## Ionisation energy and minimum direct gap for a set of films with (010) faces

This entry collects 11 films with (010) faces. For each one, the ionisation energy and minimum direct gap were calculated with r2SCAN, and the runs were done in the unnamed code. The geometries used here come from an earlier relaxation with PBEsol, not with the method that produced the tabulated values.

| crystal | crystal structure | film | ionisation energy (eV) | minimum direct gap (eV) |
|---|---|---|---|---|
| Na2Ag3Cl5(010) | C2/m | 3.9 Å | 5.860 | 3.35 |
| NbAlO4(010) | Pnc2 | 4.6 Å | 9.130 | 4.37 |
| Ga3AlN4(010) | Cm | 6.3 Å | 6.110 | 2.49 |
| ZnBe2CdTe3Se(010) | Cm | 8.2 Å | 5.761 | 2.68 |
| Ag2Te(010) | P2_1/c | 6.6 Å | 4.989 | 0.68 |
| TiSiN2O(010) | Cc | 5.8 Å | 5.402 | 2.32 |
| SrCaCd4Sb4(010) | C2/m | 7.0 Å | 4.223 | 0.73 |
| AlGaIn2As4(010) | Cm | 10.4 Å | 5.245 | 1.33 |
| Ba2LaTaO6(010) | C2/m | 9.1 Å | 5.246 | 2.60 |
| ZrTiPb2O6(010) | Amm2 | 4.0 Å | 5.188 | 1.77 |
| Zn5TeSe2S2(010) | Imm2 | 4.0 Å | 5.388 | 2.34 |

The highest ionisation energy in the table belongs to NbAlO4(010), at 9.130 eV. At the other end, SrCaCd4Sb4(010) has the lowest ionisation energy, at 4.223 eV. The minimum direct gap mostly follows the ionisation energy. Crystals whose ionisation energy is higher generally show a larger minimum direct gap. The trend does not hold for Ga3AlN4(010) compared with ZnBe2CdTe3Se(010). Although Ga3AlN4(010) has the higher ionisation energy, 6.110 eV against 5.761 eV, its minimum direct gap of 2.49 eV is smaller than the 2.68 eV of ZnBe2CdTe3Se(010). For the 3 entries that contain aluminium, the ionisation energy averages 6.828 eV. For all other entries the average is 5.257 eV.